This table gathers the volume per atom, maximum zone-centre phonon frequency without LO shift and minimum optical phonon frequency of 12 crystals that contain lanthanum, all computed at the SevenNet-0 level with SevenNet 0.13.0.

| crystal | structure | volume per atom (Å³) | max. phonon at Γ, no LO shift (cm⁻¹) | min. optical phonon at Γ (cm⁻¹) |
|---|---|---|---|---|
| LaCuC2O6 | R-3 | 12.14 | 1357.09 | −29 |
| LaScGa2O6 | P4/mmm | 11.44 | 780.87 | −296 |
| La4GaCuO8 | C2/m | 14.27 | 605.05 | −89 |
| LaSc2SbO6 | R32 | 13.48 | 646.57 | −129 |
| Li3LaSeC | P3m1 | 16.02 | 574.85 | 88 |
| LaTaSn2O6 | Fm-3m | 16.26 | 800.99 | −228 |
| LaAl3Ag | I4mm | 21.29 | 313.23 | 72 |
| La2LuYO6 | P3m1 | 14.85 | 552.28 | 53 |
| LaAl3Au | I4mm | 21.07 | 317.11 | 62 |
| CsLaCl4 | R-3m | 34.61 | 214.43 | 41 |
| La2HfPbO6 | R-3 | 16.50 | 621.28 | 74 |
| La2LuAlO6 | P3m1 | 14.10 | 730.38 | −137 |

The spread in volume per atom is bounded by LaScGa2O6, at 11.44 Å³, and CsLaCl4, at 34.61 Å³. Where the volume per atom is larger, the maximum zone-centre phonon frequency without LO shift is generally lower. The tendency does not hold everywhere. For LaTaSn2O6, the volume per atom is 16.26 Å³, above the 14.27 Å³ of La4GaCuO8, but the maximum zone-centre phonon frequency without LO shift of LaTaSn2O6, 800.99 cm⁻¹, is higher than that of La4GaCuO8, 605.05 cm⁻¹. For the 8 members of the table that contain oxygen, the mean volume per atom comes to 14.13 Å³. The other crystals reach a mean of 23.25 Å³. Where the table lists a negative phonon frequency, the value is in fact imaginary. The structure in this form is therefore not stable.